# Mean nearest-neighbour distance, work function and surface energy across a set of films that contain aluminium

The table lists the mean nearest-neighbour distance, work function and surface energy of 13 films that contain aluminium, all calculated with PBEsol in GPAW 26.7.0.

```json
[
  {"crystal": "Al2Co(11-20)", "crystal structure": "P-3m1", "film": "5.5 Å", "mean nearest-neighbour distance (Å)": 2.369, "work function (eV)": 4.3, "surface energy (J/m²)": 1.8},
  {"crystal": "AlNi2Cu(110)", "crystal structure": "Pmm2", "film": "4.2 Å", "mean nearest-neighbour distance (Å)": 2.425, "work function (eV)": 4.9, "surface energy (J/m²)": 1.7},
  {"crystal": "Al4RuOs(110)", "crystal structure": "C2/m", "film": "5.9 Å", "mean nearest-neighbour distance (Å)": 2.514, "work function (eV)": 4.3, "surface energy (J/m²)": 2.6},
  {"crystal": "AlCu(11-20)", "crystal structure": "R-3m", "film": "6.9 Å", "mean nearest-neighbour distance (Å)": 2.532, "work function (eV)": 4.4, "surface energy (J/m²)": 1.3},
  {"crystal": "ScVAlAs(100)", "crystal structure": "Pmn2_1", "film": "7.5 Å", "mean nearest-neighbour distance (Å)": 2.540, "work function (eV)": 3.8, "surface energy (J/m²)": 1.4},
  {"crystal": "Al3Cu(010)", "crystal structure": "C2/m", "film": "8.3 Å", "mean nearest-neighbour distance (Å)": 2.595, "work function (eV)": 4.1, "surface energy (J/m²)": 1.1},
  {"crystal": "Al3Rh(111)", "crystal structure": "Cu3Au type", "film": "6.7 Å", "mean nearest-neighbour distance (Å)": 2.663, "work function (eV)": 4.5, "surface energy (J/m²)": 0.9},
  {"crystal": "Al3Ga2(010)", "crystal structure": "Immm", "film": "4.1 Å", "mean nearest-neighbour distance (Å)": 2.751, "work function (eV)": 4.4, "surface energy (J/m²)": 0.9},
  {"crystal": "Al2Ga(100)", "crystal structure": "C2/m", "film": "21.1 Å", "mean nearest-neighbour distance (Å)": 2.828, "work function (eV)": 4.1, "surface energy (J/m²)": 0.8},
  {"crystal": "Ba3Al2Si2(100)", "crystal structure": "Immm", "film": "6.4 Å", "mean nearest-neighbour distance (Å)": 2.859, "work function (eV)": 2.7, "surface energy (J/m²)": 0.8},
  {"crystal": "AlGa(100)", "crystal structure": "C2/m", "film": "4.7 Å", "mean nearest-neighbour distance (Å)": 2.861, "work function (eV)": 4.3, "surface energy (J/m²)": 0.7},
  {"crystal": "AlCd(10-10)", "crystal structure": "R-3m", "film": "6.0 Å", "mean nearest-neighbour distance (Å)": 2.891, "work function (eV)": 4.3, "surface energy (J/m²)": 0.8},
  {"crystal": "AlPb(100)", "crystal structure": "C2/m", "film": "10.6 Å", "mean nearest-neighbour distance (Å)": 2.978, "work function (eV)": 4.0, "surface energy (J/m²)": 0.6}
]
```

The mean nearest-neighbour distance and the surface energy tend to move in opposite directions: crystals with a larger mean nearest-neighbour distance mostly show a lower surface energy. An exception is Al4RuOs(110) against Al2Co(11-20): Al4RuOs(110) has the larger mean nearest-neighbour distance of the two (2.514 Å against 2.369 Å), yet its surface energy of 2.6 J/m² is higher than that of Al2Co(11-20) (1.8 J/m²). The 3 crystals that contain gallium have a mean surface energy of 0.8 J/m², the others one of 1.3 J/m². Although the mean nearest-neighbour distance of Al4RuOs(110) (2.514 Å) is close to that of AlCu(11-20) (2.532 Å), the surface energies are clearly apart, 2.6 J/m² and 1.3 J/m². The surface energy ranges from 0.6 J/m² for AlPb(100) to 2.6 J/m² for Al4RuOs(110).